### Calculated band gaps for crystals of space group Cm that contain phosphorus

For 13 crystals of space group Cm that contain phosphorus, the band gaps were calculated with r2SCAN, using GPAW, and are collected in the following table. All structures used here had first been relaxed with PBEsol. The mean atomic mass in the table was not calculated but follows from the formula of each crystal.

```
crystal      band gap (eV)  mean atomic mass (u)
In7SbAs2P4           0.329                    86
Ga3Sb3As4P2          0.000                    78
Ga3In2As3P2          0.954                    73
Al3Sb3As4P2          0.424                    67
Ga7SbAs2P4           1.158                    63
AlGa7As5P3           1.464                    61
Al2InAs2P            1.623                    58
Al3InAs3P            1.752                    56
Al3SbAsP             1.169                    51
Al5GaAs4P2           1.791                    47
Al2GaInP4            1.788                    45
Al2GaAsP2            1.727                    43
Al2PN                0.793                    25
```

A tendency can be seen for the band gap to be smaller where the mean atomic mass is higher. An exception is seen with Al2InAs2P and Al2PN: Al2InAs2P has the higher mean atomic mass (58 u against 25 u), yet its band gap (1.623 eV) is larger than that of Al2PN (0.793 eV).